Volume per atom, density and band gap across a set of crystals that contain oxygen

The unnamed code was used with r2SCAN+D3(BJ)-ATM to calculate volume per atom, density and band gap. The calculations cover 12 crystals that contain oxygen. The table below gives the results. The mean atomic mass is fixed by the composition. The calculations play no part in it.

```
crystal,structure,volume per atom (Å³),mean atomic mass (u),density (g/cm³),band gap (eV)
BaSrO2,P4/mmm,19.2,64.2,5.55,2.59
Zr2S3O,Pmc2_1,15.9,49.1,5.14,0.17
SrCuO2,P4/mmm,13.0,45.8,5.84,0.00
TeO3,R-3c,11.4,43.9,6.38,2.00
LuYV2O8,I-4,11.5,41.1,5.95,3.06
ZrHf2Si4SnO16,Immm,10.1,39.0,6.43,2.78
Nb2O5,C2/m,14.0,38.0,4.52,2.72
SrCaTi2O6,Cmmm,11.5,31.9,4.60,2.31
MgZnO2,P3m1,11.7,30.4,4.31,2.33
V2O5,C2/m,11.8,26.0,3.66,1.64
SiO2,P1,16.9,20.0,1.97,6.55
H10C15O2,P-1,9.4,8.2,1.46,1.91
```

For SiO2, the band gap is 6.55 eV. No other crystal in the table reaches this value. At the other end, SrCuO2 has the smallest band gap, 0.00 eV. Knowing the mean atomic mass of a crystal in this table says little about its band gap.